### Point defects in crystals that contain germanium: substitution energy and maximum gap near the Fermi level

Calculated values of the substitution energy and maximum gap near the Fermi level are reported here for 16 point defects in crystals that contain germanium. All calculations used PBE as implemented in Quantum ESPRESSO 7.5.

| crystal | crystal structure | defect | substitution energy (eV) | max. gap near the Fermi level (eV) |
|---|---|---|---|---|
| Si3Ge | Pm | Ga-doped, cell of 24 atoms | 0.53 | 0.3 |
| Hf2NiPtGe2 | P-4m2 | Au-doped, cell of 24 atoms | 1.23 | 0.4 |
| ZnCu2GeSe4 | I-42m | Mg-doped, cell of 32 atoms | -1.35 | 0.4 |
| Si4Ge | R3m | Al-doped, cell of 30 atoms | 0.68 | 0.5 |
| Ge4Se3S | – | As-doped, sheet, cell of 32 atoms | 1.47 | 0.9 |
| GeSnO4 | Cmmm | Al-doped, cell of 24 atoms | -1.86 | 1.1 |
| Zn2GeSnO6 | R3 | Ga-doped, cell of 40 atoms | 1.13 | 1.3 |
| SiGeO4 | P2_12_12 | Bi-doped, cell of 24 atoms | 4.56 | 1.5 |
| GeS | – | I-doped, sheet, cell of 32 atoms | 1.49 | 1.5 |
| In2Ge2O7 | C2/m | Si-doped, cell of 33 atoms | -1.34 | 1.6 |
| Si3Ge3N8 | R-3m | O-doped, cell of 28 atoms | -1.10 | 1.6 |
| Y2SiGeO7 | Cm | Cl-doped, cell of 33 atoms | 3.79 | 1.8 |
| Ge2SiN4 | P2_1/m | O-doped, cell of 28 atoms | -0.28 | 1.9 |
| Si2GeN4 | P1 | Sb-doped, cell of 28 atoms | 3.96 | 1.9 |
| GeO2 | P4_12_12 | Al-doped, cell of 24 atoms | -1.00 | 3.1 |
| Mg2TiGeO6 | R3 | Li-doped, cell of 40 atoms | 3.53 | 3.2 |

- Comparing substitution energy with maximum gap near the Fermi level across the table reveals no clear trend.
- Among the crystals listed, Li-doped Mg2TiGeO6 has the largest maximum gap near the Fermi level (3.2 eV) and Ga-doped Si3Ge the smallest (0.3 eV).
- A close agreement in substitution energy between Mg-doped ZnCu2GeSe4 (-1.35 eV) and Si-doped In2Ge2O7 (-1.34 eV) is not reflected in their maximum gap near the Fermi level, which is 0.4 eV for Mg-doped ZnCu2GeSe4 and 1.6 eV for Si-doped In2Ge2O7.

Only neutral defects are treated here, and the energies assume exchange of atoms with the pure elements.